## Crystals that contain selenium: band gaps

For 12 crystals that contain selenium, the band gaps given below were calculated at the WC level using Elk 10.4.9. The structures used here are those obtained from an earlier relaxation with PBEsol. The mean atomic mass column follows from the formulas and is not an outcome of the calculations. Band gaps from WC are, as a rule, smaller than the measured ones.

```
crystal      structure  mean atomic mass (u)  band gap (eV)
Cs2YAsSe         P-6m2                101.72           0.00
Te3Se5           Pm-3m                 97.21           0.00
GaTlTeSe          P4mm                120.17           0.00
HgGeSe          P2_1/m                117.40           0.00
HfGeSe          P4/nmm                110.03           0.00
FeSe2             Pnnm                 71.26           0.36
FeSeS             P2/m                 55.63           0.45
HfSeO     half-Heusler                 91.15           0.91
ZnSe       zinc blende                 72.18           1.20
LiYSe2            R-3m                 63.45           1.34
Na2Se     antifluorite                 41.65           1.98
Na2MgSeS    I2_12_12_1                 36.26           2.44
```

The table shows mean atomic mass and band gap moving in opposite directions: where the mean atomic mass is higher, the band gap is mostly smaller. HfSeO and FeSe2 run against this tendency. The mean atomic mass of HfSeO is higher (91.15 u against 71.26 u), yet its band gap is larger (0.91 eV against 0.36 eV).